## Computed formation energy and density of crystals of space group P-3m1

This table lists the formation energy and density of 13 crystals of space group P-3m1, as calculated with PET-OMAD-S in UPET.

\begin{tabular}{lrr}
\hline
crystal & formation energy (eV/atom) & density (g/cm³) \\
\hline
CaMg2SbAs & -0.8210 & 3.8 \\
Ti2Nb4C3 & -0.6059 & 6.9 \\
Hf4Nb2CN5 & -1.5354 & 12.1 \\
SbTe & -0.1071 & 6.7 \\
SnPb2Te2Se & -0.3956 & 7.8 \\
Lu2MgC2 & 0.0485 & 9.0 \\
Ti2VCN2 & -1.3869 & 5.6 \\
Y2AlN3 & -1.5343 & 5.6 \\
Ca3CdHg2 & -0.5373 & 6.7 \\
Zr3HfN4 & -1.9316 & 9.1 \\
Cu5PdSn6 & -0.1461 & 8.5 \\
YNbBe2Si2 & -0.6118 & 4.9 \\
Ba2ZrTiS6 & -1.7804 & 4.3 \\
\hline
\end{tabular}

In these data, formation energy and density do not appear to be related in any clear way. The 4 crystals that contain carbon have a mean density of 8.4 g/cm³, the others one of 6.4 g/cm³. With 12.1 g/cm³, Hf4Nb2CN5 has the highest density listed, while CaMg2SbAs has the lowest at 3.8 g/cm³.